**Volume per atom, band gap and formation energy for a set of crystals of space group P1**

The table below lists the volume per atom, band gap and formation energy of 18 crystals of space group P1, calculated with PBEsol in VASP. The mean atomic mass requires no calculation. It is obtained from the formula of each crystal. Measured band gaps are usually larger than those calculated with PBEsol.

| crystal | volume per atom (Å³) | band gap (eV) | mean atomic mass (u) | formation energy (eV/atom) |
|---|---|---|---|---|
| NaLi3B4O8 | 10.43 | 4.84 | 13.4 | -2.3868 |
| Rb2ZnCdH4I6O2 | 29.11 | 2.67 | 71.6 | -1.1165 |
| ScAl3B2N6 | 9.16 | 2.57 | 19.3 | -1.3282 |
| K3Ba2NaSn2O8 | 16.99 | 1.56 | 48.8 | -1.8444 |
| Al3GaIn8P12 | 23.58 | 1.07 | 60.0 | -0.2970 |
| In2CdSe3S | 27.48 | 0.97 | 87.3 | -0.5466 |
| Zr3HfSe8 | 22.60 | 0.20 | 90.3 | -1.2622 |
| Cd2GeSnP4 | 23.73 | 0.00 | 67.5 | -0.0361 |
| Pd3Pt5Se8 | 19.52 | 0.00 | 120.4 | -0.3005 |
| AlIn3Bi2P2 | 29.50 | 0.00 | 106.4 | -0.0292 |
| Cu3AgGe2S6 | 18.83 | 0.00 | 53.0 | -0.3230 |
| AlInB6As4P4 | 14.94 | 0.00 | 39.4 | -0.0025 |
| HfSn3Se8 | 24.41 | 0.00 | 97.2 | -0.4423 |
| Si3Ge2Sn2PbC4 | 16.69 | 0.00 | 60.2 | 0.6164 |
| GeSnTe3S | 31.74 | 0.00 | 101.0 | -0.0793 |
| ZnAl6In3 | 19.84 | 0.00 | 57.2 | 0.1100 |
| Ag2Au3Pt5 | 15.85 | 0.00 | 178.2 | 0.0385 |
| ReWMo2As4P4 | 15.53 | 0.00 | 82.1 | -0.3205 |

In most cases, a higher formation energy is accompanied by a smaller band gap. Al3GaIn8P12 departs from this tendency: its formation energy is higher than that of HfSn3Se8 (-0.2970 eV/atom against -0.4423 eV/atom), yet its band gap is larger (1.07 eV against 0.00 eV).

A mean formation energy of -1.7826 eV/atom is found for the 3 crystals that contain oxygen, compared with -0.2802 eV/atom for the rest of the table. Among these crystals, the formation energy is highest for Si3Ge2Sn2PbC4 (0.6164 eV/atom) and lowest for NaLi3B4O8 (-2.3868 eV/atom).